## Computed density and volume per atom for crystals of space group P2_1/m

We calculated the density and volume per atom of 8 crystals of space group P2_1/m with PBE, running the calculations in VASP 6.6.1. The table gathers the results. Note the difference in origin: the mean atomic mass follows from the formula, not from the calculations.

<table>
<tr><th>crystal</th><th>mean atomic mass (u)</th><th>density (g/cm³)</th><th>volume per atom (Å³)</th></tr>
<tr><td>HfSiO4</td><td>45</td><td>6.829</td><td>10.966</td></tr>
<tr><td>HfGeO4</td><td>53</td><td>7.430</td><td>11.738</td></tr>
<tr><td>LaAsO3</td><td>52</td><td>5.995</td><td>14.504</td></tr>
<tr><td>Ti2NiRuSi2</td><td>52</td><td>6.195</td><td>13.922</td></tr>
<tr><td>ZrTiSe4</td><td>76</td><td>5.621</td><td>22.403</td></tr>
<tr><td>Sn3S2</td><td>84</td><td>5.138</td><td>27.165</td></tr>
<tr><td>Zn2SeS</td><td>60</td><td>4.302</td><td>23.332</td></tr>
<tr><td>HfSnO4</td><td>60</td><td>8.345</td><td>11.979</td></tr>
</table>

Scanning the density column, you will find the largest value for HfSnO4, at 8.345 g/cm³, and the smallest for Zn2SeS, at 4.302 g/cm³. Sort the rows by density and the volume per atom mostly drops as you go, so a higher density usually means a smaller volume per atom. HfSnO4 and HfSiO4 run against this tendency. HfSnO4 has the higher density of the two (8.345 g/cm³ and 6.829 g/cm³), while its volume per atom is larger (11.979 Å³ and 10.966 Å³). The atoms of HfSnO4 are heavier on average than those of HfSiO4, at 60 u against 45 u. That is why HfSnO4 is denser, even though it has the larger volume per atom. Group the crystals by whether they contain hafnium. The 3 that do have a mean density of 7.535 g/cm³, the others one of 5.450 g/cm³.